Calculated elastic constant C33, maximum zone-centre phonon frequency without LO shift and elastic constant C44 of crystals that contain manganese

The table below lists elastic constant C33, maximum zone-centre phonon frequency without LO shift and elastic constant C44 for 14 crystals that contain manganese. All values were calculated at the MACE-MPA-0 level with MACE.

| crystal | structure | C33 (GPa) | max. phonon at Γ, no LO shift (cm⁻¹) | C44 (GPa) |
|---|---|---|---|---|
| MnFe2Pt9 | P4/mmm | 331.61 | 200.01 | 113 |
| MnCo6Pt | P4/mmm | 240.56 | 211.35 | 127 |
| MnFe2Co | R-3m | 317.09 | 215.16 | 49 |
| Mn6PdIr | P-6m2 | 168.89 | 217.74 | 57 |
| Mn3Ga2Co3 | R-3m | 247.68 | 220.65 | 46 |
| MnFe2Ni | P3m1 | 318.38 | 233.76 | 55 |
| Mn2Ni3Cu3 | P-4m2 | 202.99 | 251.49 | 103 |
| MnFeSi | P6_3/mmc | 232.05 | 330.66 | 37 |
| La4MnFe3Si4 | P-4m2 | 47.56 | 339.11 | 15 |
| MnCo3Si3Pb | R3 | 172.30 | 359.79 | 53 |
| Mn2BeSeS2 | P3m1 | 121.95 | 497.93 | 10 |
| MgMnCdO3 | P3m1 | 98.80 | 534.98 | 19 |
| Mn2FeSnO6 | R3 | 228.81 | 539.41 | 13 |
| Mg3MnZn2O6 | P3m1 | 164.77 | 548.16 | 37 |

In general, the elastic constant C44 is lower where the maximum zone-centre phonon frequency without LO shift is higher. The relation is a tendency, not a rule. Mn2Ni3Cu3 and MnFe2Co do not follow this tendency. Mn2Ni3Cu3 has the higher maximum zone-centre phonon frequency without LO shift (251.49 cm⁻¹ against 215.16 cm⁻¹), but its elastic constant C44 (103 GPa) is higher than that of MnFe2Co (49 GPa). The mean maximum zone-centre phonon frequency without LO shift is 540.85 cm⁻¹ over the 3 crystals that contain oxygen and 279.79 cm⁻¹ over all other entries.